## Table of band gaps for crystals that contain tin

Here are calculated band gaps for 9 crystals that contain tin. The calculations were done with AM05 in SIESTA 5.4.2. All structures come from an earlier relaxation with rev-vdW-DF2. Mean atomic masses are not from the calculations but from the formulas.

```
crystal  structure  band gap (eV)  mean atomic mass (u)
MoSnS4        P3m1           0.00                  57.1
GeSn6C5       P3m1           0.00                  70.4
ZnSnSe2       R-3m           0.27                  85.5
ZnSnO2        C2/m           0.44                  54.0
HgSnS2         R3m           0.66                  95.9
PbSnS2         R3m           0.76                  97.5
CdSnS2         R3m           0.82                  73.8
ZnSnS2        R-3m           0.90                  62.1
ZnSnS2         R3m           0.90                  62.1
```

In the series ZnSnS2 (R3m) 0.90 eV, CdSnS2 0.82 eV, HgSnS2 0.66 eV, only one element changes, moving down its group, and the band gap goes down every time. Mean atomic mass does not follow band gap in any obvious way in these data. Of the entries, 6 contain sulfur. Their mean band gap is 0.67 eV, while the other crystals come to 0.24 eV.